**Elastic constant C33 and entropy at 298 K of crystals of two elements**

For 10 crystals of two elements, the table reports elastic constant C33 and entropy at 298 K as obtained from calculations with PBEsol. These calculations were carried out in VASP 6.6.1.

| crystal | C33 (GPa) | entropy at 298 K (J/(K·mol of atoms)) |
|---|---|---|
| BaZn (R-3m) | 53.01 | 53.6 |
| LaCd (CsCl type) | 99.30 | 52.4 |
| HgS (P6_3mc) | 92.52 | 43.9 |
| Cd3Pd2 (P-3m1) | 192.26 | 43.0 |
| SrAs (P-62m) | 70.49 | 40.3 |
| CdS (NiAs type) | 146.49 | 38.9 |
| Ni4W (I4/m) | 348.89 | 28.7 |
| VAs (NiAs type) | 304.56 | 26.4 |
| Al2Ru (I4/mmm) | 287.94 | 22.2 |
| Si7Ge (P3m1) | 206.11 | 21.3 |

- Crystals with a higher entropy at 298 K tend to have a lower elastic constant C33.
- One exception concerns Ni4W and Si7Ge. Of the two, Ni4W has the higher entropy at 298 K, at 28.7 J/(K·mol of atoms) compared with 21.3 J/(K·mol of atoms). Its elastic constant C33 of 348.89 GPa is nevertheless higher than the 206.11 GPa found for Si7Ge.
- Of the crystals listed, BaZn has the highest entropy at 298 K, at 53.6 J/(K·mol of atoms). The lowest entropy at 298 K belongs to Si7Ge, at 21.3 J/(K·mol of atoms).